Crystals that contain calcium: density and volume per atom

I calculated the density and volume per atom of 10 crystals that contain calcium with MS2, using GPAW, and collected the results in the table below. Note on the mean atomic mass: it is derived from the formula, not from the calculations.

| crystal | structure | mean atomic mass (u) | density (g/cm³) | volume per atom (Å³) |
|---|---|---|---|---|
| CaP6 | Pm-3m | 32.27 | 1.9 | 28.666 |
| CaSe | rock salt | 59.52 | 3.8 | 26.163 |
| CaMgAsCl | Pmm2 | 43.69 | 3.0 | 24.367 |
| Ca3PbO | Pm-3m | 68.69 | 5.0 | 22.804 |
| Ca3SnO | Pm-3m | 50.99 | 3.8 | 22.531 |
| CaGa2 | P6/mmm | 59.84 | 4.5 | 22.011 |
| Ca2C | antifluorite | 30.72 | 2.5 | 20.560 |
| CaTiSO2 | P4/mmm | 30.40 | 3.4 | 14.810 |
| CaB6 | Pm-3m | 14.99 | 2.5 | 10.075 |
| CaC6 | Pm-3m | 16.02 | 3.0 | 8.941 |

In this table Ca3PbO reaches the highest density, 5.0 g/cm³, while CaP6 has the lowest density, 1.9 g/cm³. Crystals with a higher mean atomic mass mostly have a higher density as well. Against this tendency, the density of CaP6 (1.9 g/cm³) is lower than that of CaC6 (3.0 g/cm³), although CaP6 has a higher mean atomic mass (32.27 u against 16.02 u). Although its atoms are heavier, CaP6 is less dense than CaC6. Its volume per atom is 28.666 Å³, compared with 8.941 Å³ for CaC6. Density is the mean atomic mass over the volume per atom, so the larger volume accounts for the difference.